Calculated maximum zone-centre phonon frequency without LO shift and degree of spin polarisation near the Fermi level for crystals of space group P4/mmm that contain ruthenium

This section looks at 8 crystals of space group P4/mmm that contain ruthenium. For each of them, the maximum zone-centre phonon frequency without LO shift and degree of spin polarisation near the Fermi level were calculated with PBEsol, using the unnamed code.

| crystal | max. phonon at Γ, no LO shift (cm⁻¹) | degree of spin polarisation (%) |
|---|---|---|
| Ta2CoRu | 167.04 | 11 |
| CoRu | 216.26 | 15 |
| Nb2CoRu | 218.22 | 7 |
| Fe2PtRu | 222.66 | 31 |
| Fe2PdRu | 237.74 | 25 |
| Fe2NiRu | 244.86 | 11 |
| Fe2CoRu | 259.33 | 11 |
| Ba2TiRuO6 | 659.17 | 8 |

In this table, there is no clear relation between the maximum zone-centre phonon frequency without LO shift and the degree of spin polarisation near the Fermi level. The series Fe2NiRu 11 %, Fe2PdRu 25 %, Fe2PtRu 31 % changes only one element, which moves down a group of the periodic table. The degree of spin polarisation near the Fermi level increases at each step.